We calculated the maximum zone-centre phonon frequency without LO shift and lattice parameter a for 7 crystals of the CsCl type with SevenNet-0 in SevenNet 0.13.0. The results are given in the table. The column for mean atomic mass did not come from the calculations. It was worked out from the formula.

| crystal | mean atomic mass (u) | max. phonon at Γ, no LO shift (cm⁻¹) | a (Å) |
|---|---|---|---|
| LaSm | 144.6 | 67.4 | 4.145 |
| ZrRu | 96.1 | 74.7 | 3.283 |
| HfRu | 139.8 | 72.4 | 3.247 |
| TiRu | 74.5 | 147.8 | 3.086 |
| CuPd | 85.0 | 194.6 | 3.016 |
| FeRu | 78.5 | 165.0 | 2.970 |
| CoCu | 61.2 | 239.0 | 2.841 |

Reading down the column, we found the highest maximum zone-centre phonon frequency without LO shift for CoCu (239.0 cm⁻¹) and the lowest maximum zone-centre phonon frequency without LO shift for LaSm (67.4 cm⁻¹). The table showed a tendency for the maximum zone-centre phonon frequency without LO shift to be lower in crystals whose lattice parameter a was larger. This did not hold for ZrRu and HfRu. Although the lattice parameter a was larger for ZrRu (3.283 Å) than for HfRu (3.247 Å), the maximum zone-centre phonon frequency without LO shift of ZrRu (74.7 cm⁻¹) was higher than that of HfRu (72.4 cm⁻¹).